**Computed data for crystals of space group Fd-3m: longitudinal speed of sound, mean nearest-neighbour distance and shear modulus**

The table lists the calculated longitudinal speed of sound, mean nearest-neighbour distance and shear modulus of 6 crystals of space group Fd-3m, obtained with PET-MAD-S 1.6 in UPET.

```
crystal	longitudinal speed of sound (km/s)	mean nearest-neighbour distance (Å)	shear modulus (GPa)
CaMgS2	7.0	2.689	44.92
Nb	5.0	2.859	44.32
WS2	4.2	2.424	35.65
SrSnSe2	4.1	3.071	29.06
HfS2	3.9	2.549	30.71
SnSe2	3.5	2.721	22.45
```

A higher longitudinal speed of sound mostly goes with a higher shear modulus. SrSnSe2 runs against this tendency: its longitudinal speed of sound is higher than that of HfS2 (4.1 km/s vs. 3.9 km/s), but its shear modulus is lower (29.06 GPa vs. 30.71 GPa).